### Calculated mean nearest-neighbour distance, surface energy and ionisation energy, films that contain phosphorus

This data set holds 17 films that contain phosphorus with their mean nearest-neighbour distance, surface energy and ionisation energy, all calculated with PBE using Quantum ESPRESSO.

| crystal | crystal structure | film | mean nearest-neighbour distance (Å) | surface energy (J/m²) | ionisation energy (eV) |
|---|---|---|---|---|---|
| CaAgP(10-10) | P-62m | 12.2 Å | 2.71 | 0.945 | 2.58 |
| K3GaP2(110) | C2/c | 14.6 Å | 2.72 | 0.200 | 3.45 |
| Ga2BiP(11-20) | R3m | 6.3 Å | 2.49 | 0.353 | 4.58 |
| In3Sb2P(11-20) | P3m1 | 6.8 Å | 2.72 | 0.384 | 4.82 |
| GaIn5P6(10-10) | P31m | 18.7 Å | 2.49 | 0.539 | 5.12 |
| In4AsP2N(11-20) | R3m | 8.2 Å | 2.41 | 0.374 | 5.17 |
| Ga4InAs2P3(11-20) | R3m | 8.0 Å | 2.41 | 0.538 | 5.17 |
| AlGa2As2P(100) | Imm2 | 8.0 Å | 2.40 | 0.659 | 5.21 |
| InP(10-10) | wurtzite | 7.3 Å | 2.53 | 0.491 | 5.22 |
| GaP(10-10) | wurtzite | 10.1 Å | 2.34 | 0.638 | 5.26 |
| AlIn2AsP2(11-20) | P3m1 | 8.3 Å | 2.47 | 0.600 | 5.32 |
| B2PN(11-20) | R3m | 5.8 Å | 1.58 | −0.125 | 5.38 |
| Al5As2P3(100) | Imm2 | 5.9 Å | 2.38 | 0.867 | 5.43 |
| Al3As2P(010) | Imm2 | 6.0 Å | 2.42 | 0.775 | 5.54 |
| AlIn4P5(11-20) | R3m | 4.1 Å | 2.45 | 0.485 | 5.55 |
| AlGa4P5(100) | Imm2 | 3.9 Å | 2.30 | 0.607 | 5.69 |
| AlP(110) | zinc blende | 13.6 Å | 2.36 | 0.903 | 5.71 |

The ionisation energy was about the same for B2PN(11-20) (5.38 eV) and Al5As2P3(100) (5.43 eV), while the mean nearest-neighbour distance was not: 1.58 Å for B2PN(11-20), 2.38 Å for Al5As2P3(100). In most pairs of crystals, the one with the higher ionisation energy had the smaller mean nearest-neighbour distance. AlIn4P5(11-20) and GaP(10-10) did not fit this. The ionisation energy of AlIn4P5(11-20) was higher (5.55 eV against 5.26 eV), but its mean nearest-neighbour distance, 2.45 Å, was larger than the 2.34 Å of GaP(10-10).